# Table of distance to the site's neighbours and change in volume per atom for point defects in crystals that contain silicon

The table lists the distance to the site's neighbours and change in volume per atom of 13 point defects in crystals that contain silicon, calculated with r2SCAN in the unnamed plane-wave code.

\begin{tabular}{lrrrr}
\hline
crystal & crystal structure & defect & mean distance to neighbours (Å) & change in volume (\%) \\
\hline
SiSn9 & R3m & 3.7\% Al & 2.6344 & -1.3 \\
Si & Cmcm & 1.67\% Be & 2.2786 & -0.8 \\
SiGe & P3m1 & P-doped, cell of 24 atoms & 2.3968 & -0.5 \\
Mo5Si3 & I4/mcm & Ga-doped, cell of 32 atoms & 2.5997 & 0.6 \\
WSiGe & Cm & As-doped, cell of 36 atoms & 2.7025 & 0.7 \\
TiCoSi & P-62m & Ga-doped, cell of 27 atoms & 2.5214 & 0.8 \\
Si3N4 & P6\_3/m & O-doped, cell of 28 atoms & 1.8075 & 1.0 \\
HfNi2Si2 & I4/mmm & 25\% Cu & 2.2954 & 1.1 \\
BaMg2Zn2Si3 & P-4m2 & Cs-doped, cell of 32 atoms & 3.4528 & 1.1 \\
PtSi & Pnma & In-doped, cell of 32 atoms & 2.7833 & 2.3 \\
Si6GeC5 & Pmm2 & 16.7\% Ga & 1.9926 & 2.3 \\
Si2Ge3C & Imm2 & 16.7\% Bi & 2.5184 & 7.4 \\
SiC & R3m & 14.3\% Se & 2.3127 & 10.4 \\
\hline
\end{tabular}

For Cs-doped BaMg2Zn2Si3, a distance to the site's neighbours of 3.4528 Å is obtained, the largest in the table. The smallest, 1.8075 Å, is obtained for O-doped Si3N4. A clear connection between the distance to the site's neighbours and the change in volume per atom is not apparent in these data. A similar distance to the site's neighbours does not imply a similar change in volume per atom: HfNi2Si2 with 25% Cu and SiC with 14.3% Se, with 2.2954 Å and 2.3127 Å, have a change in volume per atom of 1.1 % and 10.4 %, respectively.